# Calculated minimum direct gap, density, volume per atom and maximum zone-centre phonon frequency without LO shift for crystals of four elements

Below are minimum direct gap, density, volume per atom and maximum zone-centre phonon frequency without LO shift of 9 crystals of four elements. All values were calculated with HSE06 in the unnamed plane-wave code.

```
crystal	structure	minimum direct gap (eV)	density (g/cm³)	volume per atom (Å³)	max. phonon at Γ, no LO shift (cm⁻¹)
LiLuRhSb	F-43m	1.24	9.7	17.4	348.4
LiYRhSb	F-43m	1.34	7.4	17.9	342.2
Ba2HfTiO6	P4/mmm	3.45	7.3	13.6	718.3
AlGa4InN6	Cmmm	2.71	7.2	9.8	707.2
LiScRhSb	F-43m	1.52	7.1	16.2	379.9
BaTi2PbO6	Pmm2	3.41	7.0	12.7	806.7
Ba2NbGaO6	P4/mmm	2.56	6.7	13.2	707.1
BaSrTi2O6	Pmm2	3.88	5.6	12.4	803.2
BaCaTi2O6	Pmm2	3.98	5.0	12.2	822.4
```

Of all entries, BaCaTi2O6 has the largest minimum direct gap, 3.98 eV, and LiLuRhSb the smallest minimum direct gap, 1.24 eV. On the whole, maximum zone-centre phonon frequency without LO shift follows minimum direct gap: the larger the minimum direct gap, the higher the maximum zone-centre phonon frequency without LO shift, with exceptions. One exception: the minimum direct gap of LiYRhSb is larger than that of LiLuRhSb, 1.34 eV against 1.24 eV, yet its maximum zone-centre phonon frequency without LO shift, 342.2 cm⁻¹, is lower than 348.4 cm⁻¹. Minimum direct gap averages 1.37 eV over the 3 crystals that contain antimony and 3.33 eV over the remaining ones.